This table gives the bulk modulus, shear modulus, mean nearest-neighbour distance and density of 8 crystals that contain silicon. The figures were calculated, using MACE-MPA-0 within MACE 0.3.16.

```
crystal     structure  bulk modulus (GPa)  shear modulus (GPa)  mean nearest-neighbour distance (Å)  density (g/cm³)
ZrWSi            Ima2                 190                  104                                 2.63           10.173
Nb8FeCoSi2       P422                 200                   87                                 2.58            7.804
Sr2HfSiO6       Fm-3m                 187                  114                                 2.03            6.721
Ga2In2SiO8       C2/m                 143                   60                                 1.87            5.384
LaSi2Ge2        P-3m1                  63                   15                                 2.60            5.175
Ti3PdSi4           Pc                 115                   38                                 2.46            5.102
Zr2SiSnO8       I-4m2                 192                   63                                 1.86            5.010
ZnCdSi4O10       Amm2                 168                   70                                 1.75            4.484
```

For the shear modulus, the extremes are Sr2HfSiO6 (114 GPa) and LaSi2Ge2 (15 GPa), the former being the highest and the latter the lowest. The shear modulus and the bulk modulus tend to rise together: a higher shear modulus mostly goes with a higher bulk modulus. The trend does not hold for Sr2HfSiO6 and Nb8FeCoSi2. Although the shear modulus of Sr2HfSiO6 is higher (114 GPa against 87 GPa), its bulk modulus of 187 GPa is lower than the 200 GPa of Nb8FeCoSi2.